Calculated net spin moments per atom for crystals that contain zirconium

Below are net spin moments per atom of 7 crystals that contain zirconium. None of the values is measured. They were computed in SIESTA with PBEsol. Unlike the other columns, the mean atomic mass is taken from the formula.

```
crystal        structure  net moment per atom (μB)  mean atomic mass (u)
ZrVCN               P3m1                     0.000                 42.05
Zr2HfTiS8           Pmm2                     0.025                 55.44
Sr3ZrTiRuO9         P3m1                     0.131                 43.13
ZrVSe4                Pc                     0.172                 76.34
ZrHfMo2O8           Pmmm                     0.333                 49.13
ZrCo2Sn          Heusler                     0.484                 81.95
ZrFe2        cubic Laves                     1.010                 67.64
```

The trend is positive. A higher mean atomic mass usually comes with a larger net spin moment per atom. Zr2HfTiS8 and Sr3ZrTiRuO9 form an exception. Zr2HfTiS8 has a higher mean atomic mass (55.44 u against 43.13 u). Its net spin moment per atom is smaller all the same (0.025 μB against 0.131 μB).